For each of 11 hydrogen interstitials, the table gives the maximum shift of a host atom and defect formation energy as calculated with PET-MAD-S 1.6 in UPET.

| crystal | crystal structure | defect | max. shift of a host atom (Å) | defect formation energy (eV) |
|---|---|---|---|---|
| CdHgSeS | R3m | H interstitial, cell of 29 atoms | 0.69 | 0.58 |
| SrGa2H2 | P-3m1 | H interstitial, cell of 31 atoms | 0.37 | 0.95 |
| Sc2AlN3 | C2/m | H interstitial, cell of 37 atoms | 0.30 | 1.13 |
| MgSiAs2 | I-42d | H interstitial, cell of 33 atoms | 0.28 | 1.06 |
| AlGa2InO6 | R3 | H interstitial, cell of 41 atoms | 0.25 | 0.81 |
| TiTaSi4 | Amm2 | H interstitial, cell of 31 atoms | 0.18 | 1.36 |
| LaS | rock salt | H interstitial, cell of 33 atoms | 0.14 | -0.16 |
| Hf4CN3 | Pm-3m | H interstitial, cell of 33 atoms | 0.12 | 1.30 |
| Ti3Pt | Pm-3n | H interstitial, cell of 33 atoms | 0.07 | -0.49 |
| RuB2 | Pmmn | H interstitial, cell of 25 atoms | 0.04 | 1.47 |
| Cu | fcc | H interstitial, cell of 28 atoms | 0.03 | 0.34 |

I see no clear connection between the maximum shift of a host atom and the defect formation energy of these crystals. The highest defect formation energy in the table belongs to the H interstitial in RuB2 (1.47 eV), the lowest to the H interstitial in Ti3Pt (-0.49 eV).

I treat the defects as neutral and give their energies for atoms exchanged with the pure elements.